### Calculated mean nearest-neighbour distance, Debye temperature, formation energy and Poisson's ratio of crystals that contain niobium

I ran r2SCAN calculations in the unnamed code for 9 crystals that contain niobium, and the table gives the resulting mean nearest-neighbour distance, Debye temperature, formation energy and Poisson's ratio.

```
crystal	structure	mean nearest-neighbour distance (Å)	elastic Debye temperature (K)	formation energy (eV/atom)	Poisson's ratio
TaNb	CsCl type	2.86	251	0.006	0.38
TaNb2Ru3	P4/mmm	2.71	311	-0.287	0.38
Nb4W5	P-3m1	2.75	333	-0.056	0.33
TaNbMo2	P2/m	2.75	334	-0.093	0.35
TiNb2GeC4	P3m1	2.04	469	-0.009	0.35
TaNbC	P-3m1	2.19	471	-0.673	0.28
YNbO4	C2/c	1.95	489	-3.470	0.32
TaNbP2	P-6m2	2.54	498	-1.061	0.24
LaNbSi2O8	I-4m2	1.74	547	-3.018	0.34
```

YNbO4 and TaNbP2 have nearly the same Debye temperature (489 K and 498 K), but clearly different Poisson's ratios (0.32 and 0.24). There is a general tendency for the Poisson's ratio to be lower in crystals whose Debye temperature is higher, with some departures. Compare LaNbSi2O8 with TaNbC. The Debye temperature is 547 K for LaNbSi2O8 and 471 K for TaNbC, so it is higher for LaNbSi2O8, yet the Poisson's ratio of LaNbSi2O8, 0.34, is higher than the 0.28 of TaNbC.